Table of maximum atomic spin moment and distance to the site's neighbours: sulfur-doped crystals

For 9 sulfur-doped crystals, the maximum atomic spin moment and distance to the site's neighbours were calculated with PBE using VASP, and the table gives the results.

```
crystal     crystal structure                                                              defect  max. spin moment of an atom (μB)  mean distance to neighbours (Å)
Si2GeN4                P2_1/m                                           S-doped, cell of 28 atoms                              0.09                             2.18
ScN               zinc blende                                           S-doped, cell of 32 atoms                              0.06                             2.46
CrAgSe2                   R3m                                           S-doped, cell of 28 atoms                              2.99                             2.55
Li4PbSe2I2             P4/mmm                                           S-doped, cell of 36 atoms                              0.06                             2.59
Cs2HfCl6                Fm-3m                                           S-doped, cell of 36 atoms                              0.48                             2.49
MgF2                 P4_2/mnm  S-doped, +1.5% biaxial strain in the (001) plane, cell of 24 atoms                              0.53                             2.33
Si3N4                  P6_3/m                                           S-doped, cell of 28 atoms                              0.10                             2.16
MgHgF4                   Cmmm  S-doped, −0.8% biaxial strain in the (100) plane, cell of 24 atoms                              0.49                             2.36
NaCl                rock salt                                           S-doped, cell of 32 atoms                              0.48                             2.88
```

The distance to the site's neighbours does not follow the maximum atomic spin moment in any clear way here.